**Calculated density of states near the Fermi level, defect formation energy, maximum shift of a host atom and outward shift of the neighbours of point defects in crystals that contain arsenic**

We start from a table of 8 point defects in crystals that contain arsenic. For each one it gives the density of states near the Fermi level, defect formation energy, maximum shift of a host atom and outward shift of the neighbours, as calculated with PBE in the unnamed plane-wave code.

```
crystal      crystal structure                                                      defect  DOS within 0.4 eV of the Fermi level (states/eV per atom)  defect formation energy (eV)  max. shift of a host atom (Å)  mean outward shift of neighbours (Å)
BaSrPd4As4                C2/m                  As vacancy (site 1 of 2), cell of 29 atoms                                                        0.5                           1.3                            0.6                                  0.42
Al3AsN2                   Imm2                                As vacancy, cell of 29 atoms                                                        0.1                           1.1                            0.4                                 -0.15
Ca3VAs2C                 P-6m2                                 V vacancy, cell of 27 atoms                                                        0.6                           0.7                            0.4                                  0.36
Ga2In2Sb3As                R3m        Ga vacancy (next to 1 As and 3 Sb), cell of 31 atoms                                                        0.3                           2.4                            0.3                                 -0.24
TaNb3AsP3                   Cm            P-on-Nb antisite (site 1 of 3), cell of 24 atoms                                                        0.4                           3.9                            0.1                                  0.00
Ta2AsP                    Imm2  As-on-Ta antisite (next to 2 As and 4 P), cell of 36 atoms                                                        0.3                           3.7                            0.1                                  0.04
TaSiAs                  P4/nmm                         Ta-on-As antisite, cell of 24 atoms                                                        0.3                           3.1                            0.1                                  0.00
LaOs4As12                 Im-3                                Os vacancy, cell of 33 atoms                                                        0.2                           2.4                            0.0                                 -0.03
```

Crystals with a higher defect formation energy mostly have a smaller maximum shift of a host atom. Check the P-on-Nb antisite in TaNb3AsP3 and the Os vacancy in LaOs4As12 for yourself. The P-on-Nb antisite in TaNb3AsP3 has the higher defect formation energy (3.9 eV, against 2.4 eV for the Os vacancy in LaOs4As12), yet its maximum shift of a host atom (0.1 Å) is larger than that of the Os vacancy in LaOs4As12 (0.0 Å). If we separate the 3 crystals that contain tantalum from the rest, the mean maximum shift of a host atom is 0.1 Å for the first group and 0.3 Å for the second. Each defect is neutral, and its energy is taken relative to the pure elements with which atoms are exchanged.